Table of elastic constant C13, elastic constant C33, elastic constant C11 and volume per atom for crystals of space group P3m1

Calculated with MACE-MPA-0 in MACE, the elastic constant C13, elastic constant C33, elastic constant C11 and volume per atom of 7 crystals of space group P3m1 are set out below.

\begin{tabular}{lrrrr}
\hline
crystal & C13 (GPa) & C33 (GPa) & C11 (GPa) & volume per atom (Å³) \\
\hline
CoIrRu2 & 170.7 & 504.5 & 603.5 & 13.4 \\
NiIr2Mo2Si4 & 142.0 & 193.0 & 189.6 & 15.7 \\
Al2CoPt & 111.7 & 293.9 & 205.1 & 14.3 \\
Ni2Pt2IrSi4 & 102.1 & 204.0 & 171.0 & 15.0 \\
TaRuCN & 69.3 & 211.8 & 214.7 & 11.1 \\
Si7C5 & 61.6 & 320.9 & 262.4 & 11.8 \\
Rb2KTa2NbO9 & 35.9 & 210.3 & 200.9 & 13.7 \\
\hline
\end{tabular}

There is a general tendency for a higher elastic constant C11 to be accompanied by a smaller volume per atom. One departure from the tendency involves CoIrRu2 and TaRuCN. Although CoIrRu2 has the higher elastic constant C11 of the two, at 603.5 GPa against 214.7 GPa, its volume per atom of 13.4 Å³ is larger than the 11.1 Å³ of TaRuCN. The volume per atom ranges from 11.1 Å³ for TaRuCN to 15.7 Å³ for NiIr2Mo2Si4. Of the crystals listed, 3 contain iridium. Their mean volume per atom is 14.7 Å³, compared with 12.7 Å³ for the others.